## Crystals that contain boron, formation energy and volume per atom

The table below holds the formation energy and volume per atom for 16 crystals that contain boron. All values are computed with SevenNet-0 in SevenNet.

```
crystal            formation energy (eV/atom)  volume per atom (Å³)
Hg3Ru9BC2 (P-3m1)                       0.383                 14.30
Al2GaBBi4 (P3m1)                        0.330                 29.94
GaBSb2 (R3m)                            0.263                 22.94
Al2B3Sb5 (Imm2)                         0.249                 22.15
Au6Si2B (P-62m)                         0.225                 17.47
MgPbB4C4 (P2/m)                        −0.021                 11.60
GaIn2BAs4 (Pm)                         −0.032                 23.31
InB2AsP2 (I-4m2)                       −0.056                 16.18
GaIn2BP4 (Pm)                          −0.111                 20.45
Al4BSb2As3 (Imm2)                      −0.179                 23.34
MnFe2Ni3B6 (Amm2)                      −0.314                  8.10
Fe2CoNi3B6 (Amm2)                      −0.319                  7.97
Sc3InBN5 (R3m)                         −0.768                 10.33
ZrB2 (P6/mmm)                          −0.978                 10.36
AlB4N5 (R3m)                           −1.042                  6.82
ScB2N3 (C2/m)                          −1.243                  9.14
```

In this table Al2GaBBi4 reaches the largest volume per atom, 29.94 Å³, while AlB4N5 has the smallest volume per atom, 6.82 Å³. On the whole, a higher formation energy goes with a larger volume per atom in this table. Compare Hg3Ru9BC2 with Al4BSb2As3. With 0.383 eV/atom against −0.179 eV/atom, Hg3Ru9BC2 has a higher formation energy, yet its volume per atom of 14.30 Å³ is smaller than the 23.34 Å³ of Al4BSb2As3. The 4 crystals that contain gallium have a mean volume per atom of 24.16 Å³, the others one of 13.15 Å³.